Ionisation energy and minimum direct gap for a set of films that contain indium

For each of 20 films that contain indium, the table lists the ionisation energy and minimum direct gap. These are computed values, obtained with PBE as implemented in VASP. We took the crystal structures from an earlier relaxation with PBEsol.

```
crystal             crystal structure    film  ionisation energy (eV)  minimum direct gap (eV)
GaInAs2(11-20)                   P3m1  10.3 Å                   4.973                      1.0
Li2ScInO4(100)                  I-4m2  10.6 Å                   5.263                      3.0
InN(11-20)                   wurtzite  10.6 Å                   5.295                      0.4
GaInSb2(11-20)                    R3m   4.5 Å                   4.783                      1.3
InAlN2(11-20)                     R3m   9.9 Å                   5.175                      1.1
InTe(010)                        C2/m   8.9 Å                   4.950                      0.7
InCuTe2(110)                    I-42d   8.7 Å                   4.674                      0.8
InAs(110)                 zinc blende   8.6 Å                   4.884                      0.9
InSb(110)                 zinc blende  11.5 Å                   4.494                      0.6
GaIn2As3(100)                   I-4m2   8.4 Å                   4.841                      0.9
GaInP2(110)                     I-42d   4.0 Å                   5.477                      2.0
AlIn2As3(11-20)                  P3m1   6.3 Å                   5.057                      0.7
Al2Ga2InSb5(11-20)                R3m   4.4 Å                   4.905                      1.4
AlInP2(11-20)                    P3m1   6.0 Å                   5.572                      1.4
AlIn2SbP2(010)                   Imm2   8.5 Å                   4.620                      0.7
InP(110)                  zinc blende  16.6 Å                   5.167                      1.0
GaInO3(100)                      C2/m   6.3 Å                   6.747                      2.1
AlIn2Sb2P(010)                   Imm2  11.0 Å                   4.476                      0.4
Al5InP6(010)                       Cm  17.6 Å                   5.631                      1.6
GaInTl2Se4(110)                  P2/m  17.0 Å                   4.624                      0.3
```

Of the crystals in the table, GaInO3(100) has the highest ionisation energy (6.747 eV) and AlIn2Sb2P(010) the lowest (4.476 eV). In most cases, the crystals with a larger minimum direct gap are also those with a higher ionisation energy.

The tendency does not hold for GaInSb2(11-20) and InN(11-20). With 1.3 eV against 0.4 eV, GaInSb2(11-20) has the larger minimum direct gap, but with 4.783 eV against 5.295 eV, its ionisation energy is lower. The 5 crystals that contain antimony have a mean ionisation energy of 4.656 eV. For the others, the mean is 5.222 eV.